Using UPET 0.3.1 with PET-OMAD-S, I calculated the transverse speed of sound, bulk modulus, shear modulus and elastic constant C11 of 13 crystals that contain selenium, as listed below.

| crystal | transverse speed of sound (km/s) | bulk modulus (GPa) | shear modulus (GPa) | C11 (GPa) |
|---|---|---|---|---|
| Ga2Se3 (R-3c) | 1.7 | 72.0 | 16 | 110.5 |
| LiMoSe2 (R-3m) | 2.3 | 64.6 | 33 | 109.0 |
| Mg2TiGeSe6 (R3) | 2.1 | 61.0 | 21 | 98.2 |
| BeCdSeS (R3m) | 2.4 | 64.3 | 27 | 96.8 |
| GaAgTeSe (P3m1) | 1.3 | 66.2 | 13 | 80.6 |
| CdSn3Se4 (R-3m) | 1.8 | 56.0 | 20 | 79.5 |
| Sn2SeS3 (R-3m) | 2.3 | 39.4 | 26 | 79.4 |
| LiIn3As2Se2 (P-4m2) | 1.9 | 40.3 | 18 | 78.1 |
| SnPb2Se3 (P-3m1) | 1.7 | 47.2 | 22 | 76.2 |
| Cd2HgTe2Se (P3m1) | 1.5 | 43.3 | 14 | 66.8 |
| Hg2TeSe (R3m) | 1.2 | 44.4 | 12 | 65.8 |
| CsAu4Se3 (P4/mmm) | 1.0 | 41.7 | 10 | 50.6 |
| CsKMgSe2 (P-4m2) | 1.7 | 26.5 | 10 | 37.8 |

Crystals with a higher transverse speed of sound mostly had a higher shear modulus as well. LiIn3As2Se2 and SnPb2Se3 did not fit this. The transverse speed of sound of LiIn3As2Se2 was higher (1.9 km/s against 1.7 km/s), but its shear modulus was lower, 18 GPa against 22 GPa. Averaged over the 3 crystals that contain tellurium, the shear modulus was 13 GPa. For the others the mean was 20 GPa.